Table of Poisson's ratio, shear modulus and volume per atom for crystals of space group R-3 that contain oxygen

For 15 crystals of space group R-3 that contain oxygen, the Poisson's ratio, shear modulus and volume per atom were calculated with SevenNet-l3i5 using SevenNet, and the results are collected below.

<table>
<tr><th>crystal</th><th>Poisson's ratio</th><th>shear modulus (GPa)</th><th>volume per atom (Å³)</th></tr>
<tr><td>Ti2MnCdO6</td><td>0.353</td><td>48.50</td><td>11.7</td></tr>
<tr><td>Ti2SnPbO6</td><td>0.327</td><td>30.80</td><td>15.8</td></tr>
<tr><td>ScInO3</td><td>0.320</td><td>65.38</td><td>12.6</td></tr>
<tr><td>ZnIn2SnO6</td><td>0.316</td><td>51.45</td><td>12.9</td></tr>
<tr><td>Lu2CdSiO6</td><td>0.315</td><td>56.01</td><td>11.9</td></tr>
<tr><td>La2ZrPbO6</td><td>0.310</td><td>37.96</td><td>17.0</td></tr>
<tr><td>Lu6AlGaO12</td><td>0.309</td><td>71.99</td><td>12.7</td></tr>
<tr><td>La2ScAlO6</td><td>0.305</td><td>74.67</td><td>12.3</td></tr>
<tr><td>ZnIn2SiO6</td><td>0.303</td><td>64.39</td><td>10.8</td></tr>
<tr><td>In2CdSiO6</td><td>0.302</td><td>65.05</td><td>11.8</td></tr>
<tr><td>VAl3O6</td><td>0.299</td><td>103.89</td><td>9.2</td></tr>
<tr><td>Na2Ca6BiSbO12</td><td>0.278</td><td>41.56</td><td>13.9</td></tr>
<tr><td>Na2TaSbO6</td><td>0.275</td><td>74.73</td><td>12.0</td></tr>
<tr><td>ScAl3O6</td><td>0.249</td><td>106.18</td><td>10.1</td></tr>
<tr><td>TeSeO6</td><td>0.142</td><td>99.64</td><td>11.0</td></tr>
</table>

Values of Poisson's ratio range from 0.142 for TeSeO6 to 0.353 for Ti2MnCdO6. Crystals with a higher Poisson's ratio tend to have a lower shear modulus. ScInO3 runs against this trend: its Poisson's ratio is higher than that of Na2Ca6BiSbO12 (0.320 against 0.278), yet its shear modulus is higher (65.38 GPa against 41.56 GPa). For Na2Ca6BiSbO12 and Na2TaSbO6, the Poisson's ratio is almost the same, 0.278 and 0.275, whereas the shear modulus is clearly different, 41.56 GPa and 74.73 GPa.